Calculated bulk modulus, elastic constant C11 and maximum zone-centre phonon frequency without LO shift, crystals of four elements

The following table holds bulk modulus, elastic constant C11 and maximum zone-centre phonon frequency without LO shift of 11 crystals of four elements, as computed with PET-MAD-S 1.6 in UPET. The column of mean atomic mass comes from the chemical formula alone.

\begin{tabular}{lrrrrr}
\hline
crystal & structure & bulk modulus (GPa) & mean atomic mass (u) & C11 (GPa) & max. phonon at Γ, no LO shift (cm⁻¹) \\
\hline
TiMoCN & P3m1 & 267.1 & 42.46 & 490.69 & 686.11 \\
Zr2TaC2N & I4/mmm & 220.3 & 66.90 & 396.15 & 561.23 \\
TaWMo2N4 & P3m1 & 255.5 & 76.59 & 311.53 & 762.05 \\
Mg2SiSnN4 & I-4 & 150.5 & 31.43 & 226.57 & 784.89 \\
YZnAgP2 & P3m1 & 84.8 & 64.82 & 141.61 & 306.17 \\
MgZn2BeS4 & R3m & 72.4 & 36.54 & 120.69 & 612.17 \\
Al3Ga3Sb5As & P3m1 & 53.6 & 81.15 & 98.13 & 337.58 \\
BaSrLi2H6 & P4/mmm & 37.2 & 24.49 & 87.53 & 1173.78 \\
BeHgSn2As4 & I-4 & 60.0 & 93.34 & 86.90 & 482.65 \\
CaZnCdSb2 & P3m1 & 44.4 & 92.28 & 84.76 & 171.06 \\
GaAuTeSe & P3m1 & 50.1 & 118.32 & 77.45 & 258.71 \\
\hline
\end{tabular}

TiMoCN has the highest bulk modulus in the table, at 267.1 GPa, and BaSrLi2H6 the lowest, at 37.2 GPa. We see a general tendency for a higher bulk modulus to go with a higher elastic constant C11. Compare GaAuTeSe with BaSrLi2H6: the bulk modulus of GaAuTeSe is higher (50.1 GPa against 37.2 GPa), and still its elastic constant C11 is lower, at 77.45 GPa against 87.53 GPa. Among these crystals, 4 contain nitrogen. Their bulk modulus averages 223.4 GPa, while the rest average 57.5 GPa.